We calculated the mean nearest-neighbour distance, band gap and electron affinity of 13 films that contain iodine with r2SCAN in VASP 6.6.1, and the results are listed below.

| crystal | crystal structure | film | mean nearest-neighbour distance (Å) | band gap (eV) | electron affinity (eV) |
|---|---|---|---|---|---|
| KIO3(11-20) | R3m | 9.2 Å | 2.012 | 3.58 | 2.75 |
| Au4IN(100) | I-4m2 | 7.2 Å | 2.174 | 0.95 | 3.69 |
| BiSI(010) | Pnma | 4.2 Å | 2.730 | 2.64 | 4.03 |
| RbAuI3(100) | C2/m | 11.7 Å | 2.850 | 0.90 | 4.48 |
| Cs2PtI6(111) | Fm-3m | 6.5 Å | 2.977 | 1.24 | 4.47 |
| La3SiI5(001) | P-1 | 9.1 Å | 3.003 | 0.69 | 3.31 |
| CaI2(001) | Pnnm | 6.8 Å | 3.040 | 3.93 | 2.17 |
| CsI3(001) | Pnma | 10.1 Å | 3.151 | 2.17 | 4.00 |
| TlI(001) | – | 8 Å, Tl at the surface | 3.188 | 3.49 | 2.54 |
| InI(010) | Cmcm | 6.2 Å | 3.191 | 2.54 | 2.51 |
| Cs2TeI6(111) | Fm-3m | 20.1 Å | 3.217 | 1.71 | 4.26 |
| KI(001) | – | 8 Å, K at the surface | 3.444 | 4.46 | 1.48 |
| RbKIBr(110) | P4/mmm | 3.5 Å | 3.499 | 4.76 | 1.13 |

If you sort the crystals by electron affinity, the band gap generally falls as you go, if not at every single step. Not every crystal fits, though. Cs2TeI6(111) has a larger electron affinity than La3SiI5(001) (4.26 eV against 3.31 eV), yet a larger band gap (1.71 eV against 0.69 eV). Of all the crystals in the table, RbKIBr(110) has the largest band gap at 4.76 eV, while La3SiI5(001) has the smallest band gap at 0.69 eV.